**The density, volume per atom and Young's modulus of crystals that contain silicon**

Using PET-OMat-S in UPET, I worked out the density, volume per atom and Young's modulus for 8 crystals that contain silicon, and these calculated values make up the table below. The mean atomic mass was not calculated but simply worked out from each formula.

| crystal | density (g/cm³) | volume per atom (Å³) | Young's modulus (GPa) | mean atomic mass (u) |
|---|---|---|---|---|
| SiGeSnN4 (Cm) | 6.1 | 10.7 | 330.5 | 39 |
| WSiGe2O8 (Cmm2) | 6.7 | 10.0 | 317.1 | 40 |
| Ti2TaVSi6Ge2 (C2) | 6.2 | 14.4 | 263.5 | 53 |
| CeYCo4Si4 (C2/m) | 6.4 | 14.9 | 219.5 | 58 |
| CoIrSi4 (P4/mmm) | 7.1 | 14.2 | 139.0 | 61 |
| TaNiSi2 (Pmm2) | 8.7 | 14.1 | 133.7 | 74 |
| Si3Ge8Pb3 (Cm) | 5.8 | 26.3 | 69.3 | 92 |
| PdWSi (P-62m) | 12.1 | 14.5 | 261.5 | 106 |

Crystals whose mean atomic mass is higher mostly turn out to have a lower Young's modulus. PdWSi and CoIrSi4 are a case where the tendency fails, since PdWSi has the higher mean atomic mass (106 u compared with 61 u) but a Young's modulus that is higher (261.5 GPa compared with 139.0 GPa). The Young's modulus ranges from 69.3 GPa for Si3Ge8Pb3 up to 330.5 GPa for SiGeSnN4.